## Calculated maximum atomic spin moment and density of states near the Fermi level of point defects in crystals that contain platinum

FLEUR calculations at the PBEsol level gave the maximum atomic spin moment and density of states near the Fermi level of 10 point defects in crystals that contain platinum shown in the table. All structures used here had previously been relaxed with PBE.

| crystal | crystal structure | defect | max. spin moment of an atom (μB) | DOS within 0.4 eV of the Fermi level (states/eV per atom) |
|---|---|---|---|---|
| Al2CoPt | P4/mmm | 25% Pd | 0.8 | 0.4 |
| TiAlCoPt | Pmmm | 25% Sc | 0.8 | 0.7 |
| AlCo3Pt2 | P2/m | 25% Zn | 1.5 | 1.2 |
| CoNiPdPt | Pmmm | 25% Al | 2.0 | 1.3 |
| Pt | fcc | Co-doped, cell of 27 atoms | 2.2 | 1.5 |
| Fe3Pt | Cu3Au type | 8.33% Co | 2.8 | 1.1 |
| FeCoNiPt | Pmmm | 25% Au, −1% biaxial strain in the (001) plane | 2.9 | 0.8 |
| Al2Ni3Pt3 | Pmmm | 25% Fe, +2.4% biaxial strain in the (001) plane | 3.1 | 0.8 |
| Fe2Ni2PdPt3 | Cmmm | 16.7% Au | 3.2 | 1.0 |
| MnPt3 | Cu3Au type | Au-doped, cell of 32 atoms | 3.8 | 0.9 |

A clear trend of the density of states near the Fermi level with the maximum atomic spin moment is not found for these crystals. Of the crystals in the table, 5 contain cobalt. Their mean maximum atomic spin moment is 1.6 μB, while that of the others is 3.0 μB.